## Worked example: lattice parameter c and elastic constant C12 of crystals with the hcp structure

The table below lists the lattice parameter c and elastic constant C12 of 7 crystals with the hcp structure, all calculated with PBE in GPAW.

```
crystal	c (Å)	C12 (GPa)
Pd	4.64	162.94
Tl	5.50	25.22
Au	4.86	129.30
Ag	4.78	82.07
Rh	4.40	156.26
Mg	5.12	26.35
Cu	4.21	118.61
```

As a general tendency, where the lattice parameter c is larger, the elastic constant C12 is lower. This does not hold for every pair. Although the lattice parameter c of Pd (4.64 Å) is larger than that of Cu (4.21 Å), the elastic constant C12 of Pd is higher: 162.94 GPa against 118.61 GPa. No crystal in the table exceeds the elastic constant C12 of Pd, which is 162.94 GPa, and none falls below that of Tl, which is 25.22 GPa.